Table of band gap, volume per atom and density for crystals of space group Imm2

The table below lists the band gap, volume per atom and density of 10 crystals of space group Imm2, all of which I calculated with PBE in VASP 6.6.1.

| crystal | band gap (eV) | volume per atom (Å³) | density (g/cm³) |
|---|---|---|---|
| Pb3TeSe2 | 0.62 | 32.41 | 7.7 |
| Zn5Ag2SiTe8 | 0.04 | 30.63 | 5.4 |
| TiTe2 | 0.00 | 27.21 | 6.2 |
| Al2InAs3 | 0.88 | 25.29 | 4.3 |
| Al3BSb2 | 0.00 | 23.56 | 3.9 |
| BeCd2S3 | 1.69 | 21.61 | 4.2 |
| Be3TeSe2 | 2.07 | 19.14 | 4.5 |
| Si2SnB3 | 0.00 | 14.71 | 3.9 |
| Al2InN3 | 1.64 | 12.20 | 4.8 |
| B | 0.00 | 9.03 | 2.0 |

I see a general tendency for the density to be higher in crystals whose volume per atom is larger. Compare Al3BSb2 and Al2InN3. Although the volume per atom of Al3BSb2 (23.56 Å³) is larger than that of Al2InN3 (12.20 Å³), the density of Al3BSb2 (3.9 g/cm³) is lower than that of Al2InN3 (4.8 g/cm³). I compute density as mean atomic mass over volume per atom. For mass in u and volume in Å³, a factor of 1.6605 converts the result to g/cm³. No crystal here exceeds the volume per atom of Pb3TeSe2, which is 32.41 Å³, and none falls below that of B, which is 9.03 Å³.

Volumes from PBE are usually a little above the measured values, so the densities are a little too low.